## Table of density and bulk modulus for crystals that contain zinc

Using the chgnet package at the CHGNet 0.3.0 level, we calculated the density and bulk modulus of 14 crystals that contain zinc. The results are tabulated below. Unlike the other columns, the mean atomic mass requires no calculation, as it is fixed by the formula.

| crystal | density (g/cm³) | mean atomic mass (u) | bulk modulus (GPa) |
|---|---|---|---|
| ZnCdCo4O8 (F-43m) | 6.152 | 39 | 120.73 |
| ZnTeO4 (P2/c) | 6.117 | 43 | 98.46 |
| ZnCdO2 (Cm) | 5.967 | 52 | 102.78 |
| ZnCdNi4O8 (I-4m2) | 5.830 | 39 | 107.35 |
| ZnCoO2 (Cm) | 5.249 | 39 | 97.46 |
| MgZn4CdO6 (P3m1) | 5.217 | 41 | 105.76 |
| TiZn2Ni2SiO8 (Imm2) | 5.147 | 32 | 146.28 |
| ZnSe (wurtzite) | 5.053 | 72 | 46.17 |
| Zn2SeS (P-4m2) | 4.606 | 60 | 38.39 |
| LiZnAs (half-Heusler) | 4.579 | 49 | 43.68 |
| ZnSnP2 (I-42d) | 4.401 | 62 | 61.26 |
| ZnGeP2 (I-42d) | 4.045 | 50 | 57.57 |
| ZnS (wurtzite) | 3.989 | 49 | 67.27 |
| ZnSiP2 (I-42d) | 3.345 | 39 | 54.22 |

At 146.28 GPa, the bulk modulus of TiZn2Ni2SiO8 is the highest in the set. At the other end, Zn2SeS has a bulk modulus of 38.39 GPa. Sorting the table by density shows the bulk modulus generally increasing as well, with some exceptions. Compare ZnTeO4 with TiZn2Ni2SiO8: the former has the higher density, at 6.117 g/cm³ against 5.147 g/cm³, but its bulk modulus of 98.46 GPa is lower than the 146.28 GPa of TiZn2Ni2SiO8. The bulk modulus increases at each step along ZnSiP2 54.22 GPa, ZnGeP2 57.57 GPa, ZnSnP2 61.26 GPa, in which a single element is replaced by the next one down its group.